All of the numbers in the following table come from calculations with PBE, run in Quantum ESPRESSO. They give the lattice parameter a, effective electron mass, density and effective hole mass of 8 crystals of space group P3m1 that contain nitrogen.

```json
[
  {"crystal": "AlGaIn2N4", "a (Å)": 3.37, "electron mass (mₑ)": 0.1, "density (g/cm³)": 5.84, "hole mass (mₑ)": 0.26},
  {"crystal": "Sc2InBN4", "a (Å)": 3.41, "electron mass (mₑ)": 0.2, "density (g/cm³)": 4.32, "hole mass (mₑ)": 0.58},
  {"crystal": "YAlInN3", "a (Å)": 3.26, "electron mass (mₑ)": 0.4, "density (g/cm³)": 6.23, "hole mass (mₑ)": 0.68},
  {"crystal": "Al2GaInN4", "a (Å)": 3.25, "electron mass (mₑ)": 0.2, "density (g/cm³)": 5.01, "hole mass (mₑ)": 0.65},
  {"crystal": "Al3Ga2BN6", "a (Å)": 3.08, "electron mass (mₑ)": 0.3, "density (g/cm³)": 4.24, "hole mass (mₑ)": 0.68},
  {"crystal": "Sc3Al3Ga2N8", "a (Å)": 3.29, "electron mass (mₑ)": 0.3, "density (g/cm³)": 3.92, "hole mass (mₑ)": 0.64},
  {"crystal": "YAl5N6", "a (Å)": 3.22, "electron mass (mₑ)": 0.4, "density (g/cm³)": 3.61, "hole mass (mₑ)": 0.93},
  {"crystal": "Y3Sc2InN6", "a (Å)": 3.37, "electron mass (mₑ)": 0.3, "density (g/cm³)": 5.76, "hole mass (mₑ)": 0.58}
]
```

Reading down the column, we find that the lattice parameter a is largest for Sc2InBN4, at 3.41 Å, and smallest for Al3Ga2BN6, at 3.08 Å. In most cases, the crystal with the larger effective hole mass of a pair is also the one whose lattice parameter a is smaller, so one property tends to fall as the other rises. We should not expect the rule to hold for every pair. For Sc2InBN4 and AlGaIn2N4, the effective hole mass values are 0.58 mₑ and 0.26 mₑ, so Sc2InBN4 has the larger one, but the lattice parameter a values are 3.41 Å and 3.37 Å, and the lattice parameter a of Sc2InBN4 is larger. The mean lattice parameter a is 3.33 Å for the 5 crystals that contain indium and 3.20 Å for the crystals that remain.